Listed are 8 sheets that contain sulfur. For each, minimum direct gap and effective electron mass were calculated with rVV10, using VASP.

\begin{tabular}{lrrr}
\hline
crystal & form & minimum direct gap (eV) & electron mass (mₑ) \\
\hline
HfS2 & 3 layers & 1.9 & 0.5 \\
Th2SeS5 & 2 layers & 1.8 & 0.3 \\
InS & 2 layers & 1.1 & 0.2 \\
SnS2 & single layer & 1.7 & 0.4 \\
SiS2 & single layer & 1.9 & 0.3 \\
Sn4SeS7 & single layer & 1.2 & 0.4 \\
MoTeS & 3 layers & 0.6 & 0.7 \\
Hf4SeS7 & single layer & 1.1 & 0.4 \\
\hline
\end{tabular}

Across the listed crystals, minimum direct gap and effective electron mass vary without a clear connection.